# Crystals of space group Cm: Debye temperature and shear modulus

For 10 crystals of space group Cm I ran MACE-MPA-0 calculations in MACE. The table shows the resulting Debye temperature and shear modulus.

```
crystal      elastic Debye temperature (K)  shear modulus (GPa)
Cd6TeSe4S                           172.78                   14
Ta2W3N5                             458.11                  141
Al3In2As2P3                         345.25                   34
SiGe7Sn2                            271.23                   29
Zn3Cd5S8                            249.46                   20
Al2BSb2As                           289.04                   28
NiPd7B4                             331.41                   49
Na4SiGeO6                           450.94                   31
Zr2Hf2SeS7                          252.79                   24
CoNi2PdSi8                          390.50                   39
```

As a rough trend, the entries with a higher shear modulus also have a higher Debye temperature. One case that doesn't fit is NiPd7B4 compared with Na4SiGeO6. The shear modulus of NiPd7B4 is 49 GPa and that of Na4SiGeO6 is 31 GPa, but the Debye temperature of NiPd7B4 (331.41 K) is lower than the 450.94 K of Na4SiGeO6. The shear modulus ranges from 14 GPa for Cd6TeSe4S up to 141 GPa for Ta2W3N5.